Point defects in crystals that contain selenium: calculated defect formation energy and gap between filled and empty levels

The table below lists the defect formation energy and gap between filled and empty levels of 14 point defects in crystals that contain selenium, calculated with r2SCAN+D3(BJ) in VASP.

```
crystal,crystal structure,defect,defect formation energy (eV),gap between filled and empty levels (eV)
ZrSeS,P3m1,"S-on-Se antisite (site 1 of 3), cell of 36 atoms",-0.459,0.7
Se,P3_221,"H interstitial, cell of 28 atoms",1.073,0.0
Bi4Te3Se3,R3m,"Te-on-Bi antisite (site 3 of 4), cell of 30 atoms",1.517,0.0
HfSe2,CdI2 type,"Se vacancy, cell of 26 atoms",1.716,0.0
MoSeS,P-3m1,"Mo interstitial, cell of 25 atoms",1.781,0.0
ZrHf2Se3S3,P3m1,"Se interstitial, cell of 37 atoms",1.795,0.9
GaInSe2,P3m1,"Se vacancy (site 2 of 4), cell of 31 atoms",2.384,0.6
SiSe2,P2_1/c,"Si vacancy (site 1 of 2), cell of 23 atoms",2.690,2.1
WSeS,Pm,"Se vacancy (site 3 of 4), cell of 23 atoms",3.115,0.7
Mo4TeSeS6,Cm,"Mo vacancy (site 4 of 4), cell of 23 atoms",5.069,0.0
W2Se3S,P-6m2,"Se-on-W antisite (site 1 of 3), cell of 36 atoms",5.281,0.0
WMo3Se6S2,Cm,"Mo vacancy (site 1 of 3), cell of 23 atoms",5.604,0.2
Zr2TiSe4S2,P3m1,"Zr vacancy (next to 3 S and 3 Se), cell of 35 atoms",6.995,0.2
HfSeS,P3m1,"Hf vacancy (site 5 of 5), cell of 44 atoms",7.899,0.7
```

In terms of defect formation energy, the extremes are the Hf vacancy in HfSeS (7.899 eV) and the S-on-Se antisite in ZrSeS (-0.459 eV). Sorting by gap between filled and empty levels does not bring the defect formation energy into any recognisable order. For the 9 entries that contain sulfur, the mean defect formation energy comes to 4.120 eV. For all other entries it is 1.876 eV. The defects are neutral, and their energies are for atoms exchanged with the pure elements.